Below are calculated ionisation energy and minimum direct gap for 10 films that contain phosphorus. The method throughout is LAK, and the code is VASP. The crystal structures were relaxed beforehand with PBE, not with the method used for these values.

```
crystal         crystal structure                    film  ionisation energy (eV)  minimum direct gap (eV)
GaAlP2(11-20)                P3m1                   3.9 Å                     6.2                     2.69
Al2InP3(010)                    –  12 Å, P at the surface                     6.0                     2.23
Al2AsP(11-20)                P3m1                   5.9 Å                     5.9                     1.82
Al2GaAs2P(010)               Imm2                  18.0 Å                     5.6                     2.18
InP(110)              zinc blende                  10.5 Å                     5.6                     1.67
In2PN(11-20)                 P3m1                   3.9 Å                     5.6                     1.97
Al4SbAsP2(010)                 Cm                  10.1 Å                     5.5                     1.37
BP(11-20)                wurtzite                  14.4 Å                     5.5                     1.70
B2PN(11-20)                   R3m                   7.3 Å                     5.3                     1.42
K4ZnP2(11-20)                R-3m                   5.7 Å                     2.2                     0.66
```

Of all the entries, GaAlP2(11-20) has the highest ionisation energy, at 6.2 eV, and K4ZnP2(11-20) has the lowest, at 2.2 eV. There is a rough trend in the table: a higher ionisation energy mostly comes with a larger minimum direct gap. An exception to watch for is Al2AsP(11-20). Its ionisation energy of 5.9 eV is above the 5.6 eV of Al2GaAs2P(010), and still its minimum direct gap (1.82 eV) is smaller than that of Al2GaAs2P(010) (2.18 eV). Averaged over the 5 crystals that contain aluminium, the ionisation energy is 5.8 eV, compared with 4.8 eV for the remaining ones.